# Table of effective electron mass and maximum zone-centre phonon frequency without LO shift for crystals that contain oxygen

This table lists effective electron mass and maximum zone-centre phonon frequency without LO shift for 11 crystals that contain oxygen. All values were calculated with PBEsol in the unnamed code.

| crystal | structure | electron mass (mₑ) | max. phonon at Γ, no LO shift (cm⁻¹) |
|---|---|---|---|
| WO3 | P6/mmm | 0.25 | 970.3 |
| Ag2HIO | Pnma | 0.29 | 3556.7 |
| Ca2Ge3O8 | C2/m | 0.38 | 682.8 |
| TaSbO5 | P2/m | 0.42 | 965.4 |
| Ag2SO4 | Fddd | 0.48 | 1052.8 |
| BaZrAl2O6 | P4/mmm | 0.59 | 848.4 |
| KSrCO3F | P-6m2 | 0.61 | 1429.1 |
| LuCuO2 | R-3m | 0.65 | 684.7 |
| KNaNb2O6 | R3m | 0.67 | 908.8 |
| Si3SnO8 | P3m1 | 0.77 | 1204.9 |
| BaCaZr2O6 | I-42m | 0.98 | 782.8 |

Knowing the maximum zone-centre phonon frequency without LO shift of a crystal here says little about its effective electron mass. The maximum zone-centre phonon frequency without LO shift ranges from 682.8 cm⁻¹ for Ca2Ge3O8 to 3556.7 cm⁻¹ for Ag2HIO.